Results for crystals that contain oxygen: density and mean nearest-neighbour distance

For 10 crystals that contain oxygen, the density and mean nearest-neighbour distance were calculated with PET-OMat-S using UPET. The results are collected in the following table. The mean atomic mass in the table is not a calculated result but follows directly from the chemical formula.

| crystal | density (g/cm³) | mean atomic mass (u) | mean nearest-neighbour distance (Å) |
|---|---|---|---|
| BaO (rock salt) | 5.8 | 77 | 2.805 |
| CdO (CsCl type) | 8.4 | 64 | 2.547 |
| BaZr2PbO6 (P4/mmm) | 6.9 | 62 | 2.273 |
| AlI3O9 (P6_3) | 4.8 | 42 | 1.842 |
| Sr2ZrCrO6 (P4/mmm) | 5.2 | 41 | 2.122 |
| Li2WSnO6 (R3) | 6.3 | 41 | 1.967 |
| LiInO2 (I4_1/amd) | 5.6 | 38 | 2.193 |
| Fe3SeO6 (R3) | 5.0 | 34 | 1.960 |
| AlNi2O4 (spinel) | 5.0 | 30 | 1.870 |
| Li4MnCo3O8 (C2/m) | 4.8 | 24 | 1.976 |

In general, the mean nearest-neighbour distance is larger where the density is higher. The trend does not hold for all pairs. The density of BaZr2PbO6 is higher than that of BaO (6.9 g/cm³ against 5.8 g/cm³), but its mean nearest-neighbour distance is smaller (2.273 Å against 2.805 Å). Another case of this kind concerns Li2WSnO6 and Sr2ZrCrO6. The density of Li2WSnO6, at 6.3 g/cm³, is higher than the 5.2 g/cm³ found for Sr2ZrCrO6. Nevertheless, its mean nearest-neighbour distance is smaller, with 1.967 Å compared with 2.122 Å.